For 8 crystals that contain iron, the table gives the maximum atomic spin moment and density of states near the Fermi level as we calculate them with PBEsol, using VASP 6.6.1. The formula alone gives the mean atomic mass, so this column is not a calculated result.

```
crystal     structure  mean atomic mass (u)  max. spin moment of an atom (μB)  DOS within 0.2 eV of the Fermi level (states/eV per atom)
Fe3Ni2Rh         P3m1                    65                             2.801                                                        0.9
Mn2Fe2Co         I4mm                    56                             2.469                                                        1.0
CrFeBi2         P-3m1                   131                             2.916                                                        1.3
Fe3PtB4          Imm2                    51                             1.276                                                        0.6
CrIn2FeCu4       R-3m                    74                             3.267                                                        0.5
FeNi6Pd        P4/mmm                    64                             2.776                                                        1.2
FeCuH4           Cmmm                    21                             1.804                                                        0.4
Fe2PdPt          Cmmm                   103                             2.859                                                        0.6
```

Sorting the rows by maximum atomic spin moment shows that the mean atomic mass mostly grows along with it, so a larger maximum atomic spin moment tends to mean a higher mean atomic mass. CrIn2FeCu4 and CrFeBi2 go against this tendency. The maximum atomic spin moment of CrIn2FeCu4 is larger (3.267 μB against 2.916 μB), yet its mean atomic mass is lower (74 u against 131 u). The maximum atomic spin moment ranges from 1.276 μB for Fe3PtB4 to 3.267 μB for CrIn2FeCu4.